For 11 crystals of space group R3m that contain nitrogen, we calculated the volume per atom and elastic constant C44. The calculations used PBE and were carried out in VASP.

\begin{tabular}{lrr}
\hline
crystal & volume per atom (Å³) & C44 (GPa) \\
\hline
YAlN2 & 14.422 & 2.1 \\
CsLaNF & 23.068 & 12.8 \\
TiMoN & 12.308 & 17.5 \\
SrCaNCl & 21.416 & 27.0 \\
ScAlN2 & 12.648 & 34.0 \\
InBPN & 14.155 & 52.3 \\
AlGaPN & 15.946 & 52.4 \\
MgGeN2 & 12.307 & 53.2 \\
TaMoN & 12.835 & 60.5 \\
ZnSiN2 & 10.780 & 75.4 \\
YSc2AlN4 & 11.550 & 120.6 \\
\hline
\end{tabular}

As a rule, the elastic constant C44 is lower where the volume per atom is larger. Compare AlGaPN with TiMoN. The volume per atom is 15.946 Å³ for AlGaPN and 12.308 Å³ for TiMoN. The elastic constant C44 is 52.4 GPa for AlGaPN and 17.5 GPa for TiMoN. So AlGaPN has the larger volume per atom but the higher elastic constant C44. The tendency also breaks down for SrCaNCl and YAlN2. With 21.416 Å³, SrCaNCl has a larger volume per atom than YAlN2, which has 14.422 Å³. Even so, the elastic constant C44 of SrCaNCl is higher, at 27.0 GPa versus 2.1 GPa.